Below are the density of states near the Fermi level and surface energy of 13 films that contain titanium. All values were calculated with PBE using VASP 6.6.1.

| crystal | crystal structure | film | DOS within 0.2 eV of the Fermi level (states/eV per atom) | surface energy (J/m²) |
|---|---|---|---|---|
| TiSe(001) | Pnma | 9.4 Å | 1.166 | 1.03 |
| Ti2SiGe(100) | C2/m | 8.9 Å | 0.725 | 1.04 |
| TiAl4(11-20) | R-3m | 4.4 Å | 0.724 | 1.17 |
| TiH2(111) | fluorite | 17.9 Å | 0.677 | 1.28 |
| HfTiSbP(11-20) | P6_3mc | 9.3 Å | 0.545 | 1.52 |
| Ti3Sn(001) | Cmcm | 9.5 Å | 1.432 | 1.55 |
| TiVSi4(010) | P2_1/m | 5.3 Å | 0.591 | 1.56 |
| TiCu(100) | Pnma | 7.8 Å | 1.488 | 1.74 |
| TiSi(110) | rock salt | 9.0 Å | 0.698 | 1.93 |
| TiV4Si3(101) | I4/mcm | 10.6 Å | 0.871 | 2.06 |
| Zr2HfTiN2(010) | Amm2 | 3.8 Å | 0.978 | 2.14 |
| TiNb2CN2(10-10) | P-3m1 | 10.7 Å | 0.419 | 2.30 |
| TiMoN2(11-20) | P6_3/mmc | 4.3 Å | 0.784 | 2.36 |

The highest density of states near the Fermi level in the table belongs to TiCu(100) (1.488 states/eV per atom), the lowest to TiNb2CN2(10-10) (0.419 states/eV per atom). In these data, surface energy and density of states near the Fermi level do not appear to be related in any clear way. A similar surface energy does not imply a similar density of states near the Fermi level: TiSe(001) and Ti2SiGe(100) have 1.03 J/m² and 1.04 J/m², but 1.166 states/eV per atom and 0.725 states/eV per atom.